The following table gathers 7 crystals that contain hafnium. For each of them, the net spin moment per atom and volume per atom were obtained by calculation with PBE in VASP 6.6.1. With PBE, one should expect volumes a little above the measured values and, correspondingly, densities a little too low.

| crystal | net moment per atom (μB) | volume per atom (Å³) |
|---|---|---|
| HfFe2PbO6 (R32) | 0.679 | 11.41 |
| Hf4Fe2B (Fd-3m) | 0.244 | 16.68 |
| HfV2O6 (P-3m1) | 0.222 | 9.65 |
| Hf9MnCr3Mo (P6_3/mmc) | 0.111 | 18.63 |
| Hf5CrIn2 (I4/mcm) | 0.000 | 21.36 |
| HfFeSb3 (Pbcm) | 0.000 | 21.02 |
| Hf10VSb5 (I422) | 0.000 | 21.34 |

The 3 crystals that contain iron have a mean net spin moment per atom of 0.308 μB, the others one of 0.083 μB. On the whole, the net spin moment per atom is smaller where the volume per atom is larger. This is a tendency, not a strict law. Compare HfFe2PbO6 with HfV2O6. The volume per atom is 11.41 Å³ for HfFe2PbO6 and 9.65 Å³ for HfV2O6, so that of HfFe2PbO6 is larger. Even so, the net spin moment per atom of HfFe2PbO6, 0.679 μB, is larger than that of HfV2O6, 0.222 μB.